The table below lists the ionisation energy, minimum direct gap and electron affinity of 11 films with (100) faces, all calculated with PBE in GPAW with local orbitals.

| crystal | crystal structure | film | ionisation energy (eV) | minimum direct gap (eV) | electron affinity (eV) |
|---|---|---|---|---|---|
| MgZnF4(100) | Cmmm | 6.7 Å | 9.16 | 4.30 | 4.97 |
| SiO2(100) | rutile | 16.9 Å | 8.32 | 4.45 | 3.87 |
| ZrTiO4(100) | I-4m2 | 3.9 Å | 7.19 | 3.71 | 3.79 |
| MgSiO3(100) | C2/m | 15.6 Å | 6.54 | 2.99 | 3.58 |
| LiAg3Cl4(100) | C2/m | 19.1 Å | 6.04 | 1.58 | 4.46 |
| Cs2CdCl4(100) | I4/mmm | 13.4 Å | 5.96 | 3.23 | 3.08 |
| In2Se3(100) | Imm2 | 8.3 Å | 5.65 | 1.61 | 4.09 |
| InAuAsCl(100) | Pmn2_1 | 4.1 Å | 5.43 | 1.17 | 4.32 |
| Ge3Sn(100) | Pmn2_1 | 8.4 Å, H-capped | 4.61 | 1.19 | 3.42 |
| BaS2(100) | Cmmm | 4.3 Å | 3.94 | 1.77 | 2.21 |
| LiBeP(100) | P4/nmm | 3.6 Å | 3.87 | 2.30 | 1.67 |

- SiO2(100) stands out with the largest minimum direct gap, 4.45 eV, whereas the smallest value, 1.17 eV, is found for InAuAsCl(100).
- There is a general tendency for the minimum direct gap to be larger where the ionisation energy is higher.
- LiAg3Cl4(100) and LiBeP(100) run against this tendency. Although the ionisation energy of LiAg3Cl4(100) is higher, 6.04 eV as against 3.87 eV, its minimum direct gap (1.58 eV) is smaller than that of LiBeP(100) (2.30 eV).